I calculated the band gap, surface energy, mean nearest-neighbour distance and electron affinity of 10 films with (100) faces with PBE, using Quantum ESPRESSO, and the values are collected in the table below.

| crystal | crystal structure | film | band gap (eV) | surface energy (J/m²) | mean nearest-neighbour distance (Å) | electron affinity (eV) |
|---|---|---|---|---|---|---|
| Ge3SnPb2(100) | I-4m2 | 4.5 Å | 0.322 | 0.44 | 2.7304 | 4.0 |
| RbCuTe(100) | P4/nmm | 4.7 Å | 0.462 | 0.13 | 2.7956 | 1.9 |
| CdHg4Se5(100) | I-4m2 | 4.4 Å | 1.175 | 0.11 | 2.6143 | 4.3 |
| Bi2SeO2(100) | I4/mmm | 7.9 Å | 1.496 | 0.39 | 2.3231 | 3.4 |
| MgSiN2(100) | Pna2_1 | 13.3 Å | 2.222 | 1.85 | 1.7998 | 2.6 |
| TiO2(100) | C2/m | 11.8 Å | 2.851 | 0.69 | 1.8448 | 4.7 |
| Na4ZrCO6(100) | C2 | 14.0 Å | 2.874 | 0.45 | 1.8255 | 1.5 |
| Li4AgCl5(100) | I4/mmm | 7.5 Å | 3.092 | 0.18 | 2.3430 | 3.2 |
| MgZnF4(100) | P-42_1m | 4.7 Å | 4.759 | 0.52 | 1.9532 | 4.2 |
| SiO2(100) | P4_12_12 | 5.1 Å | 5.673 | 0.63 | 1.6370 | 2.8 |

TiO2(100) comes out on top in electron affinity at 4.7 eV, while Na4ZrCO6(100) sits at the bottom with 1.5 eV. There is no pattern I can make out linking electron affinity to mean nearest-neighbour distance for these crystals.